**Computed Poisson's ratio, longitudinal speed of sound and elastic constant C44 of selected crystals that contain molybdenum**

Below are the Poisson's ratio, longitudinal speed of sound and elastic constant C44 of 11 crystals that contain molybdenum. The values are results of PBE calculations carried out with VASP 6.6.1.

| crystal | Poisson's ratio | longitudinal speed of sound (km/s) | C44 (GPa) |
|---|---|---|---|
| CsLiMoO4 (F-43m) | 0.335 | 3.88 | 18 |
| TiMo3 (Pm-3n) | 0.360 | 5.88 | 38 |
| AlMo3 (P4/mmm) | 0.341 | 6.11 | 80 |
| Zn3Mo (Cu3Au type) | 0.268 | 5.32 | 94 |
| TlMo3N (Pm-3m) | 0.279 | 5.84 | 97 |
| AlMo3 (Fm-3m) | 0.365 | 5.97 | 101 |
| Mo3Si (Pm-3n) | 0.279 | 6.91 | 111 |
| HfMoN2 (P-6m2) | 0.240 | 6.83 | 175 |
| W3MoO12 (R-3) | 0.227 | 7.25 | 182 |
| Nb2MoCN2 (P-6m2) | 0.244 | 8.31 | 185 |
| NbMoCN (P3m1) | 0.241 | 8.35 | 248 |

Of all crystals in the table, AlMo3 (Fm-3m) has the highest Poisson's ratio, at 0.365. W3MoO12 has the lowest, at 0.227. There is a tendency for the Poisson's ratio to be lower in crystals whose elastic constant C44 is higher. This does not hold for AlMo3 (Fm-3m) and CsLiMoO4: AlMo3 (Fm-3m) has the higher elastic constant C44 of the two, 101 GPa compared with 18 GPa, while its Poisson's ratio of 0.365 is higher than the 0.335 of CsLiMoO4. Averaged over the 4 crystals that contain nitrogen, the Poisson's ratio is 0.251, compared with 0.311 for the remaining crystals.